Gap between filled and empty levels and maximum atomic spin moment computed for point defects in crystals that contain nitrogen

9 point defects in crystals that contain nitrogen were calculated with optB86b-vdW in VASP. The table gives their gap between filled and empty levels and maximum atomic spin moment. Structures were relaxed beforehand with PBEsol.

```
crystal   crystal structure                                      defect  gap between filled and empty levels (eV)  max. spin moment of an atom (μB)
Si3Ge3N8                 R3                Ge vacancy, cell of 27 atoms                                      0.00                              0.50
SiGe5N8                 I-4  Ge vacancy (site 1 of 2), cell of 27 atoms                                      0.00                              0.48
AlGa2N3                Imm2                Al vacancy, cell of 29 atoms                                      0.43                              0.42
GaInN2                P-4m2                In vacancy, cell of 31 atoms                                      0.07                              0.42
BN                        –           Ge-doped, sheet, cell of 32 atoms                                      0.51                              0.34
Al5BN6                   R3            B interstitial, cell of 49 atoms                                      0.89                              0.25
Al3B5N8                  Cm                   S-doped, cell of 32 atoms                                      0.16                              0.21
Si3N4                P6_3/m   N vacancy (site 2 of 2), cell of 27 atoms                                      0.00                              0.10
Si5GeN8                R-3m  Si vacancy (4-fold site), cell of 27 atoms                                      0.00                              0.00
```

The 3 crystals that contain boron have a mean gap between filled and empty levels of 0.52 eV, the others one of 0.08 eV. Maximum atomic spin moment and gap between filled and empty levels look unrelated across these entries.